Listed below are 7 crystals of space group Cmmm that contain zinc together with their formation energy and density of states near the Fermi level. All values were obtained from PBEsol calculations performed in SIESTA 5.4.2.

| crystal | formation energy (eV/atom) | DOS within 0.2 eV of the Fermi level (states/eV per atom) |
|---|---|---|
| ZnCuF4 | −1.949 | 0.450 |
| Zn3SnS4 | −0.653 | 0.151 |
| TaZn2 | −0.082 | 0.293 |
| MnZn3 | −0.017 | 0.624 |
| Mn3Zn2Au | 0.045 | 0.811 |
| Mn3Zn2Cd | 0.148 | 0.842 |
| Mn3Zn2Ag | 0.173 | 0.870 |

In general, a higher formation energy is accompanied by a higher density of states near the Fermi level, with some exceptions. One case that departs from this is Zn3SnS4, whose formation energy of −0.653 eV/atom exceeds the −1.949 eV/atom of ZnCuF4, while its density of states near the Fermi level of 0.151 states/eV per atom is lower than the 0.450 states/eV per atom of ZnCuF4. Mn3Zn2Ag shows the highest formation energy in the set, 0.173 eV/atom, while ZnCuF4 shows the lowest, −1.949 eV/atom. The mean formation energy is 0.087 eV/atom for the 4 crystals that contain manganese and −0.895 eV/atom for the rest of the table.